Using Quantum ESPRESSO 7.5, we computed the density of states near the Fermi level and density of 15 crystals of space group P6_3/mmc at the PBE level. The results are listed in the table. The mean atomic mass is determined by the composition and is therefore not an outcome of the calculations.

| crystal | mean atomic mass (u) | DOS within 0.2 eV of the Fermi level (states/eV per atom) | density (g/cm³) |
|---|---|---|---|
| Cu | 63.5 | 0.32 | 8.877 |
| ScCd3 | 95.5 | 0.62 | 7.290 |
| V2AlC | 35.2 | 0.57 | 4.871 |
| ScHf3 | 145.1 | 0.74 | 10.621 |
| MoC | 54.0 | 0.35 | 8.575 |
| TiCuSb | 77.7 | 1.18 | 7.572 |
| Sc2Al | 39.0 | 1.24 | 3.040 |
| V2GaN | 46.4 | 0.77 | 6.546 |
| Pt2Ge | 154.3 | 0.54 | 16.089 |
| BaCuP | 77.3 | 0.16 | 5.433 |
| Ti2CS | 35.0 | 0.27 | 4.642 |
| MoAs | 85.4 | 0.51 | 8.651 |
| BaZrTe3 | 122.3 | 0.39 | 5.809 |
| InNiAg | 93.8 | 0.53 | 9.171 |
| Re2N | 128.8 | 0.37 | 18.441 |

Values of the density span the interval between 3.040 g/cm³, found for Sc2Al, and 18.441 g/cm³, found for Re2N. The mean atomic mass and the density are positively correlated: where the mean atomic mass is higher, the density is usually higher too. This trend is not without exceptions. BaZrTe3 has a higher mean atomic mass than Cu (122.3 u against 63.5 u), yet its density is lower (5.809 g/cm³ against 8.877 g/cm³). Because density is the ratio of mean atomic mass to volume per atom, BaZrTe3 can be less dense than Cu while having the heavier atoms. Its atoms take up more room (34.95 Å³ compared with 11.89 Å³), and this fully explains the difference.